Calculated values of electron affinity and ionisation energy are tabulated for 13 sheets that contain tellurium. The method is LDA and the program VASP. The geometries used here come from relaxations with PBE+D3(BJ).

| crystal | form | electron affinity (eV) | ionisation energy (eV) |
|---|---|---|---|
| Hf3TeS5 | single layer | 5.257 | 5.952 |
| In4Te2SeS | single layer | 4.561 | 5.895 |
| Bi2TeSe2 | parallel, Se over Se | 5.059 | 5.855 |
| HfTeS | single layer | 5.484 | 5.514 |
| Bi2Sb2Te3Se3 | single layer | 5.055 | 5.416 |
| Bi2Te2S | 3 layers | 4.901 | 5.261 |
| BiSb3Te6 | single layer | 4.517 | 5.255 |
| BiSbTe2Se | 3 layers | 4.859 | 5.121 |
| BiSbTe3 | 2 layers | 4.653 | 5.056 |
| WTeSe | 2 layers | 3.997 | 4.998 |
| GaTe | 3 layers | 4.058 | 4.996 |
| As2Te3 | 4 layers | 4.546 | 4.961 |
| Sb2Te3 | 2 layers | 4.371 | 4.848 |

Of all the entries, HfTeS has the largest electron affinity, at 5.484 eV. The smallest is that of WTeSe, at 3.997 eV. There is a general tendency for the ionisation energy to increase with the electron affinity. Compare Bi2Sb2Te3Se3 with In4Te2SeS: the electron affinity is 5.055 eV and 4.561 eV respectively, so Bi2Sb2Te3Se3 has the larger electron affinity, yet its ionisation energy is lower (5.416 eV against 5.895 eV). Splitting the table, the 4 crystals that contain sulfur average 5.051 eV in electron affinity, while the others average 4.568 eV.